Films that contain silicon: density of states near the Fermi level and work function

The table lists 12 films that contain silicon with their density of states near the Fermi level and work function. All values were calculated with PBE in SIESTA 5.4.2. The atomic positions and cells had been relaxed with PBEsol before these runs.

| crystal | crystal structure | film | DOS within 0.2 eV of the Fermi level (states/eV per atom) | work function (eV) |
|---|---|---|---|---|
| TiReSi(10-10) | P-62m | 19.5 Å | 0.47 | 4.3 |
| MnCo2Si(110) | Heusler | 3.9 Å | 0.88 | 4.4 |
| TaSiC2(11-20) | P6_3mc | 6.4 Å | 0.26 | 3.7 |
| CoNiSiGe(010) | P2_1/m | 4.9 Å | 0.66 | 4.4 |
| NiSi(001) | Pnma | 8.3 Å | 0.44 | 4.2 |
| ZrTiSi2(100) | Pmn2_1 | 5.6 Å | 0.54 | 3.6 |
| Ni8PtSi2Ge(010) | – | 10 Å, Pt at the surface | 0.73 | 4.4 |
| NiSi2(111) | fluorite | 9.4 Å | 0.32 | 4.4 |
| PdPtSi2(010) | Pmc2_1 | 18.0 Å | 0.41 | 4.7 |
| W2SiGe(11-20) | P-6m2 | 7.8 Å | 0.70 | 4.4 |
| PtSi(100) | Pnma | 8.4 Å | 0.35 | 4.9 |
| Si3C(11-20) | R3m | 6.7 Å | 0.33 | 4.7 |

- MnCo2Si(110) has the highest density of states near the Fermi level in the table, 0.88 states/eV per atom. TaSiC2(11-20) has the lowest, 0.26 states/eV per atom.
- In this table, the density of states near the Fermi level and the work function show no clear relation.
- The density of states near the Fermi level averages 0.70 states/eV per atom over the 3 crystals that contain germanium. Over the other crystals it averages 0.44 states/eV per atom.